# Table of mean nearest-neighbour distance and minimum direct gap for sheets that contain tin

This table holds calculated mean nearest-neighbour distance and minimum direct gap for 9 sheets that contain tin. I ran the calculations in GPAW 26.7.0 at the PBE level.

```
crystal    mean nearest-neighbour distance (Å)  minimum direct gap (eV)
GeSnTe2                                 2.8290                    0.905
PtSn2S6                                 2.4814                    1.910
Pt2SnTe6                                2.7299                    0.708
SnSe2                                   2.7411                    1.117
HfSnSe2S2                               2.6068                    0.437
SnS2                                    2.5950                    1.824
HfSn2S6                                 2.5749                    1.491
Sr3SnO4                                 2.3156                    2.040
SnO2                                    2.1146                    3.243
```

The minimum direct gap ranges from 0.437 eV for HfSnSe2S2 to 3.243 eV for SnO2. I find that a larger mean nearest-neighbour distance usually goes with a smaller minimum direct gap here. The tendency does not hold for GeSnTe2 and HfSnSe2S2. The mean nearest-neighbour distance of GeSnTe2 is larger (2.8290 Å against 2.6068 Å), but its minimum direct gap (0.905 eV) is larger than that of HfSnSe2S2 (0.437 eV).